Table of formation energy, lattice parameter b and volume per atom: crystals of space group I222

Below are 6 crystals of space group I222. Their formation energy, lattice parameter b and volume per atom come from SevenNet-l3i5 calculations run in SevenNet.

\begin{tabular}{lrrr}
\hline
crystal & formation energy (eV/atom) & b (Å) & volume per atom (Å³) \\
\hline
GaInTe2 & -0.258 & 8.211 & 31.42 \\
GaInSe2 & -0.440 & 7.964 & 26.68 \\
GaInS2 & -0.452 & 7.691 & 23.90 \\
HfTa4NbSi12 & -0.507 & 8.359 & 14.91 \\
RbNaO6 & -0.591 & 8.350 & 16.92 \\
ZrHf4SnO12 & -2.922 & 10.827 & 25.19 \\
\hline
\end{tabular}

In most cases a crystal whose formation energy is higher than another's has a lattice parameter b that is smaller. Compare GaInTe2 and GaInS2: the formation energy is −0.258 eV/atom for GaInTe2 and −0.452 eV/atom for GaInS2, while the lattice parameter b is 8.211 Å and 7.691 Å. So here the higher formation energy goes with the larger lattice parameter b. Taking only the 3 crystals that contain indium, the mean lattice parameter b comes to 7.955 Å, against 9.179 Å for the remaining ones.